# Calculated volume per atom, formation energy and lattice parameter c for crystals of space group P31m

Calculated values of the volume per atom, formation energy and lattice parameter c are reported for 9 crystals of space group P31m. All calculations were performed with SIESTA 5.4.2 at the AM05 level.

```
crystal	volume per atom (Å³)	formation energy (eV/atom)	c (Å)
Zn5CdTe6	29.9	-0.28	7.1776
Hg3Pb3TeSe2S3	31.8	-0.31	8.1620
ZnCd5Te6	33.8	-0.33	7.4722
Zn6Te3Se2S	25.4	-0.41	6.8010
Cd3Hg3TeSe2S3	27.5	-0.42	6.9236
Zn3Hg3TeSe2S3	24.7	-0.47	6.6459
Mg3Zn3Te5Se	29.7	-0.56	7.2104
ScAl2In3N6	13.6	-0.77	5.4516
Mg3Zn3TeSe5	25.6	-0.84	6.7786
```

The largest volume per atom is found for ZnCd5Te6 (33.8 Å³), the smallest for ScAl2In3N6 (13.6 Å³). Crystals with a larger lattice parameter c tend to show a larger volume per atom as well. This tendency is not followed by Hg3Pb3TeSe2S3 and ZnCd5Te6. Although the lattice parameter c of Hg3Pb3TeSe2S3 is larger (8.1620 Å against 7.4722 Å), its volume per atom of 31.8 Å³ is smaller than the 33.8 Å³ of ZnCd5Te6. The 3 crystals that contain cadmium show a mean volume per atom of 30.4 Å³, compared with 25.1 Å³ for the remaining ones.